For 19 crystals of space group P3m1 that contain carbon, the densities of states near the Fermi level were calculated with TPSS, using VASP. The results are given in the following table. The structures used were those relaxed previously with PBEsol, a separate method. The mean atomic mass requires no calculation of the kind described here. It is fixed by the formula.

| crystal | DOS within 0.2 eV of the Fermi level (states/eV per atom) | mean atomic mass (u) |
|---|---|---|
| TiVCN | 0.773 | 31.2 |
| TiTaCN | 0.751 | 63.7 |
| TiNbCN | 0.739 | 41.7 |
| HfV2CN2 | 0.581 | 53.4 |
| HfTiCN | 0.574 | 63.1 |
| TaSi2SnC2 | 0.523 | 63.3 |
| TiSn2C3 | 0.504 | 53.6 |
| Ta2WMo2C5 | 0.403 | 79.8 |
| TiSi2SnC2 | 0.396 | 41.1 |
| Zr2MoC2N | 0.366 | 52.7 |
| HfTi2CN2 | 0.352 | 52.4 |
| GeSn5C4 | 0.344 | 71.4 |
| Zr2TaC2N | 0.298 | 66.9 |
| Ge5Pb2C | 0.290 | 98.7 |
| Ge5Sn2C | 0.280 | 76.6 |
| Zr2HfCN2 | 0.279 | 66.8 |
| Zr2HfC2N | 0.167 | 66.5 |
| Si3Ge2C | 0.128 | 40.3 |
| Si5GeC4 | 0.119 | 26.1 |

The highest density of states near the Fermi level in the table is that of TiVCN, at 0.773 states/eV per atom, and the lowest is that of Si5GeC4, at 0.119 states/eV per atom. The values of the density of states near the Fermi level and of the mean atomic mass appear unrelated in this table. A mean density of states near the Fermi level of 0.584 states/eV per atom is found for the 7 crystals that contain titanium, and one of 0.315 states/eV per atom for the others. Although Ta2WMo2C5 and TiSi2SnC2 are close in density of states near the Fermi level, at 0.403 states/eV per atom and 0.396 states/eV per atom, their mean atomic mass is 79.8 u and 41.1 u respectively. For the series TiVCN 0.773 states/eV per atom, TiNbCN 0.739 states/eV per atom, TiTaCN 0.751 states/eV per atom, with one element changing down a group, the density of states near the Fermi level is not monotonic.